## A look at band gap and ionisation energy in films that contain niobium

The table below lists the band gap and ionisation energy of 15 films that contain niobium, all calculated with HSE06@PBE in GPAW. Before these calculations, the structures had been relaxed with PBEsol.

```
crystal           crystal structure    film  band gap (eV)  ionisation energy (eV)
NbN(110)                     I4_1md   7.1 Å           0.41                    2.75
LiNbO2(11-20)              P6_3/mmc   7.2 Å           0.82                    3.07
Nb2SeCO2(100)                  P2_1   5.4 Å           1.93                    5.51
LiNbS3(11-20)                   R-3   6.1 Å           2.05                    6.96
Li2NbBiO6(11-20)                R-3  10.4 Å           2.40                    8.40
NbNO(100)                    I4_1md   5.9 Å           2.67                    7.00
LaNbSi2O8(100)                I-4m2   3.4 Å           3.49                    7.94
TaNbO5(010)                  P2_1/m   3.8 Å           4.67                    7.93
MgTaNbO6(100)               P-42_1m   4.7 Å           5.05                    9.24
YNbO4(110)                     C2/c   9.5 Å           5.37                    6.47
NbAlO4(100)                    C2/m  11.6 Å           5.40                    8.95
LuNbO4(001)                    P2/c   7.8 Å           5.56                    8.51
NbGaO4(100)                    C2/m   6.0 Å           5.66                    8.75
LiNbO3(0001)                    R-3  18.9 Å           5.91                    7.90
LaNbO4(001)                  I4_1/a  11.5 Å           5.92                    8.05
```

Crystals with a larger band gap tend to have a higher ionisation energy as well, though not in every case. Not every crystal fits. YNbO4(110) has a band gap of 5.37 eV and Li2NbBiO6(11-20) one of 2.40 eV, so the band gap of YNbO4(110) is larger. Yet the ionisation energy of YNbO4(110) is lower: 6.47 eV against 8.40 eV. LaNbO4(001) has the largest band gap in the table, at 5.92 eV, and NbN(110) the smallest, at 0.41 eV.